This table holds calculated mean nearest-neighbour distance, band gap and density for 8 crystals with the zinc-blende structure. The calculations were done in SIESTA 5.4.2 at the BLYP level. The mean atomic mass column needs no calculation, since it follows from the formula alone. As a rule, BLYP yields band gaps below the measured values.

```json
[
  {"crystal": "AlN", "mean nearest-neighbour distance (Å)": 1.92, "mean atomic mass (u)": 20.5, "band gap (eV)": 3.64, "density (g/cm³)": 3.1},
  {"crystal": "ScN", "mean nearest-neighbour distance (Å)": 2.14, "mean atomic mass (u)": 29.5, "band gap (eV)": 2.50, "density (g/cm³)": 3.3},
  {"crystal": "ZnO", "mean nearest-neighbour distance (Å)": 2.02, "mean atomic mass (u)": 40.7, "band gap (eV)": 0.89, "density (g/cm³)": 5.3},
  {"crystal": "GaN", "mean nearest-neighbour distance (Å)": 2.00, "mean atomic mass (u)": 41.9, "band gap (eV)": 1.35, "density (g/cm³)": 5.7},
  {"crystal": "NiSi", "mean nearest-neighbour distance (Å)": 2.27, "mean atomic mass (u)": 43.4, "band gap (eV)": 0.00, "density (g/cm³)": 4.0},
  {"crystal": "InN", "mean nearest-neighbour distance (Å)": 2.23, "mean atomic mass (u)": 64.4, "band gap (eV)": 0.00, "density (g/cm³)": 6.3},
  {"crystal": "CdSe", "mean nearest-neighbour distance (Å)": 2.71, "mean atomic mass (u)": 95.7, "band gap (eV)": 0.42, "density (g/cm³)": 5.2},
  {"crystal": "CdTe", "mean nearest-neighbour distance (Å)": 2.90, "mean atomic mass (u)": 120.0, "band gap (eV)": 0.39, "density (g/cm³)": 5.3}
]
```

If one sorts the crystals by mean atomic mass, the band gap mostly moves the other way: a higher mean atomic mass tends to come with a smaller band gap. One exception is CdSe. Its mean atomic mass is higher than that of NiSi (95.7 u against 43.4 u), and still its band gap, at 0.42 eV, is larger than that of NiSi, at 0.00 eV. Going down a group in the series AlN 3.64 eV, GaN 1.35 eV, InN 0.00 eV, the band gap decreases at every step. The 4 crystals that contain nitrogen have a mean band gap of 1.87 eV. For the others, the mean is 0.42 eV.